The following table contains calculated density, volume per atom and bulk modulus for 16 crystals of three elements. The calculations were done with PET-OMAD-S in UPET 0.3.1.

\begin{tabular}{lrrrr}
\hline
crystal & structure & density (g/cm³) & volume per atom (Å³) & bulk modulus (GPa) \\
\hline
ScTi2N3 & Immm & 5.161 & 9.8 & 225 \\
W2SeO9 & Cmmm & 5.841 & 14.0 & 163 \\
Pt2SnBi & P-6m2 & 13.992 & 21.3 & 121 \\
YHO2 & Pmn2\_1 & 4.503 & 11.2 & 112 \\
Y2CuIr & P4/mmm & 9.182 & 19.6 & 103 \\
Cu3AuSb4 & P2/m & 9.114 & 19.9 & 90 \\
Al4AsP3 & P3m1 & 2.719 & 21.1 & 80 \\
Al2GaAs3 & I-4m2 & 4.220 & 22.9 & 66 \\
CdSiAs2 & Aem2 & 5.033 & 24.0 & 62 \\
Cu2ICl & P-4m2 & 5.394 & 22.3 & 54 \\
LiHF2 & R-3m & 2.251 & 8.5 & 50 \\
Y3Si2Br & P-3m1 & 4.489 & 24.8 & 44 \\
LiInSn & half-Heusler & 5.361 & 24.8 & 38 \\
Ga2HgTe4 & I-42m & 6.521 & 30.9 & 34 \\
CsYTe2 & R-3m & 5.253 & 37.7 & 28 \\
CsK3Cl4 & Pm-3m & 2.402 & 33.9 & 18 \\
\hline
\end{tabular}

In this set, the bulk modulus is highest for ScTi2N3 and lowest for CsK3Cl4. Looking at the volumes per atom and bulk moduli together, a larger volume per atom is mostly accompanied by a lower bulk modulus. This does not hold for Pt2SnBi and LiHF2. Although the volume per atom of Pt2SnBi is larger (21.3 Å³ compared with 8.5 Å³), its bulk modulus of 121 GPa is higher than the 50 GPa of LiHF2.